## Exercise: maximum atomic spin moment and formation energy of crystals that contain phosphorus

Each row of the table is one of 14 crystals that contain phosphorus. The columns give maximum atomic spin moment and formation energy, calculated with PBE and the program VASP.

```
crystal,structure,max. spin moment of an atom (μB),formation energy (eV/atom)
Mg2Ni8P,P4/mmm,0.4,-0.230
ScCo6P4,P-6m2,0.0,-0.806
LiNi2P,P-3c1,0.0,-0.464
Mn4SiP8,I4_1/a,1.2,-0.141
BaMn8P4,C2/m,2.6,-0.513
ZrCo2P12,C2/c,0.0,-0.438
NiSnP2O8,C2/m,1.6,-1.807
K2LiFeP2,Ibam,2.7,-0.463
Hf6V3W4P,P6_3/mmc,1.1,-0.097
MnCo2WP2,Pmn2_1,2.9,-0.532
YCo4P12,Im-3,0.0,-0.550
Na6CrP4,P6_3mc,0.0,-0.358
NiMo2P,C2/m,0.0,-0.416
Mn3FeP8,P2/m,1.0,-0.475
```

Sorting by the formation energy does not put the maximum atomic spin moment in any clear order. The two quantities appear unrelated here. Two crystals can match in the formation energy and still differ in the maximum atomic spin moment. For LiNi2P and K2LiFeP2 the formation energies are -0.464 eV/atom and -0.463 eV/atom. The maximum atomic spin moments are 0.0 μB and 2.7 μB. We should keep one limit in mind. The calculations say nothing about whether each crystal can be made. Some are purely theoretical.